This table gives the band gap, density and volume per atom of 10 crystals that contain oxygen as calculated with revPBE in SIESTA. The mean atomic mass is given for reference and is obtained from the formula alone. Measured band gaps are usually larger than those calculated with revPBE.

```json
[
  {"crystal": "TiO2 (fluorite)", "mean atomic mass (u)": 27, "band gap (eV)": 1.1, "density (g/cm³)": 4.608, "volume per atom (Å³)": 9.6},
  {"crystal": "CaTiO3 (Pnma)", "mean atomic mass (u)": 27, "band gap (eV)": 2.3, "density (g/cm³)": 3.883, "volume per atom (Å³)": 11.6},
  {"crystal": "GaInO3 (R32)", "mean atomic mass (u)": 47, "band gap (eV)": 1.2, "density (g/cm³)": 6.421, "volume per atom (Å³)": 12.0},
  {"crystal": "WMoO6 (Fm-3m)", "mean atomic mass (u)": 47, "band gap (eV)": 0.1, "density (g/cm³)": 5.519, "volume per atom (Å³)": 14.1},
  {"crystal": "ScTa2GaO8 (Cm)", "mean atomic mass (u)": 50, "band gap (eV)": 3.5, "density (g/cm³)": 6.260, "volume per atom (Å³)": 13.4},
  {"crystal": "Sr2Cl2O (Cmmm)", "mean atomic mass (u)": 52, "band gap (eV)": 3.5, "density (g/cm³)": 3.487, "volume per atom (Å³)": 25.0},
  {"crystal": "CaLu2CrO6 (R-3)", "mean atomic mass (u)": 54, "band gap (eV)": 0.0, "density (g/cm³)": 6.801, "volume per atom (Å³)": 13.1},
  {"crystal": "WO3 (P4/ncc)", "mean atomic mass (u)": 58, "band gap (eV)": 0.5, "density (g/cm³)": 6.593, "volume per atom (Å³)": 14.6},
  {"crystal": "HfO2 (P3_121)", "mean atomic mass (u)": 70, "band gap (eV)": 4.6, "density (g/cm³)": 4.682, "volume per atom (Å³)": 24.9},
  {"crystal": "HfTaO4 (P-4m2)", "mean atomic mass (u)": 71, "band gap (eV)": 0.0, "density (g/cm³)": 10.427, "volume per atom (Å³)": 11.2}
]
```

As a rule, where the density is higher, the band gap is smaller. The density of ScTa2GaO8 is higher than that of TiO2, 6.260 g/cm³ compared with 4.608 g/cm³, and still its band gap is larger: 3.5 eV for ScTa2GaO8, 1.1 eV for TiO2. TiO2 and HfO2 have nearly the same density, 4.608 g/cm³ and 4.682 g/cm³, but clearly different band gap: 1.1 eV against 4.6 eV.